This table collects the maximum zone-centre phonon frequency without LO shift, lattice parameter a, density of states near the Fermi level and minimum optical phonon frequency of 13 crystals of space group P-4m2. The values come from PBE calculations carried out in the unnamed code.

| crystal | max. phonon at Γ, no LO shift (cm⁻¹) | a (Å) | DOS within 0.2 eV of the Fermi level (states/eV per atom) | min. optical phonon at Γ (cm⁻¹) |
|---|---|---|---|---|
| Sc2Co3Ru3C2 | 689.56 | 3.956 | 0.563 | 115 |
| Sc2Fe3Ru3C2 | 704.87 | 3.975 | 0.911 | 115 |
| ZnCuO2 | 487.02 | 3.197 | 0.614 | 106 |
| GeSn2C | 454.89 | 3.964 | 0.188 | 70 |
| Ge3Sn | 243.30 | 4.233 | 0.067 | 60 |
| AlSbAs2 | 301.44 | 4.205 | 0.344 | 50 |
| Cd2PbP2 | 206.46 | 3.901 | 0.444 | 43 |
| Ge3Pb | 224.51 | 4.290 | 0.144 | 43 |
| GeSn3 | 196.05 | 4.551 | 0.095 | 42 |
| GePb2C | 412.61 | 4.049 | 0.336 | 41 |
| Sc2Cu3Ru3C2 | 663.00 | 4.044 | 0.339 | 38 |
| La2InNiSb4 | 160.77 | 4.418 | 0.301 | −58 |
| TiTaO4 | 674.05 | 3.489 | 0.693 | −168 |

No crystal in the table exceeds the density of states near the Fermi level of Sc2Fe3Ru3C2, which is 0.911 states/eV per atom. None falls below that of Ge3Sn, which is 0.067 states/eV per atom. Where the lattice parameter a is larger, the density of states near the Fermi level is mostly lower. Compare AlSbAs2 and GeSn2C. The lattice parameter a is larger for AlSbAs2 (4.205 Å) than for GeSn2C (3.964 Å), while the density of states near the Fermi level is higher for AlSbAs2 (0.344 states/eV per atom) than for GeSn2C (0.188 states/eV per atom). The same holds for Sc2Fe3Ru3C2 relative to Cd2PbP2. At 3.975 Å, its lattice parameter a is larger than the 3.901 Å of Cd2PbP2, yet its density of states near the Fermi level, 0.911 states/eV per atom, is higher than the 0.444 states/eV per atom of Cd2PbP2. The 5 crystals that contain germanium have a mean density of states near the Fermi level of 0.166 states/eV per atom, against 0.526 states/eV per atom for the others. A negative value in the frequency column marks an imaginary mode. Such a mode means that this form of the structure is not stable.